The entries in the table are the maximum zone-centre phonon frequency without LO shift and formation energy of 11 crystals of four elements, computed with SevenNet-0 in SevenNet. The column with the mean atomic mass is taken from the formula of each crystal rather than computed.

| crystal | max. phonon at Γ, no LO shift (cm⁻¹) | formation energy (eV/atom) | mean atomic mass (u) |
|---|---|---|---|
| SrCaNi4As4 (C2/m) | 225.83 | -0.68 | 66.22 |
| ScAlGa2O6 (P4/mmm) | 757.89 | -1.50 | 30.74 |
| HfNbPb2O6 (I4mm) | 699.76 | -2.25 | 78.18 |
| Sr3CaHF7 (Amm2) | 840.94 | -3.47 | 36.41 |
| Ni3Ag2PdSn2 (Pm) | 207.51 | -0.10 | 91.96 |
| NbSnPb2O6 (P4/mmm) | 624.41 | -1.68 | 72.20 |
| BaCaRu2O6 (Amm2) | 594.24 | -1.73 | 47.55 |
| Co2As2PCl (P2_1) | 356.17 | -0.32 | 55.69 |
| LuSc2AlO6 (R3) | 633.25 | -3.42 | 38.79 |
| SrCaFe2Bi4 (P4mm) | 172.70 | -0.16 | 134.41 |
| NaTi2BiO6 (I-42m) | 769.77 | -2.44 | 42.37 |

The highest maximum zone-centre phonon frequency without LO shift in the table belongs to Sr3CaHF7 (840.94 cm⁻¹), the lowest to SrCaFe2Bi4 (172.70 cm⁻¹). If the crystals are compared in pairs, the one with the higher formation energy mostly has the lower maximum zone-centre phonon frequency without LO shift. ScAlGa2O6 and BaCaRu2O6 go against this trend. ScAlGa2O6 has the higher formation energy of the two (-1.50 eV/atom against -1.73 eV/atom), yet its maximum zone-centre phonon frequency without LO shift, 757.89 cm⁻¹, is higher than that of BaCaRu2O6, 594.24 cm⁻¹. The mean maximum zone-centre phonon frequency without LO shift is 679.89 cm⁻¹ for the 6 crystals that contain oxygen and 360.63 cm⁻¹ for all other crystals in the table.